**Crystals of 5 elements: Poisson's ratio and shear modulus**

For 10 crystals of 5 elements, the table gives the Poisson's ratio and shear modulus. These are calculated values, obtained with PET-MAD-S 1.6 in UPET. Keep in mind that the mean atomic mass is simply worked out from the formula and is not an output of the calculations.

```
crystal,structure,Poisson's ratio,shear modulus (GPa),mean atomic mass (u)
Ag3TeC3S2N3,Cm,0.411,4.49,49
Na2LiSc3N3Cl3,Cm,0.217,44.74,28
Li2LaYCu4P4,P-3m1,0.264,50.34,52
Hg2GeSnSb3P,P1,0.320,19.39,124
BaSrZn2N2F2,P4mm,0.354,26.14,53
NaLi2Sc3N3Cl3,Cm,0.241,43.12,27
ZnCu2GeTeSe3,P1,0.308,25.89,79
Ti4Ta2WMoSi8,Amm2,0.303,72.32,66
Mg4Ga2Ag2Se7S,Pm,0.346,17.44,65
CdCu2SnSe2S2,P1,0.339,22.38,73
```

At 0.411, Ag3TeC3S2N3 tops the table in Poisson's ratio, while Na2LiSc3N3Cl3 sits at the bottom with 0.217. Crystals with a higher Poisson's ratio tend to have a lower shear modulus, though the trend has exceptions. There are exceptions, BaSrZn2N2F2 among them. Its Poisson's ratio (0.354) is higher than that of Hg2GeSnSb3P (0.320), while its shear modulus (26.14 GPa) is higher than that of Hg2GeSnSb3P (19.39 GPa).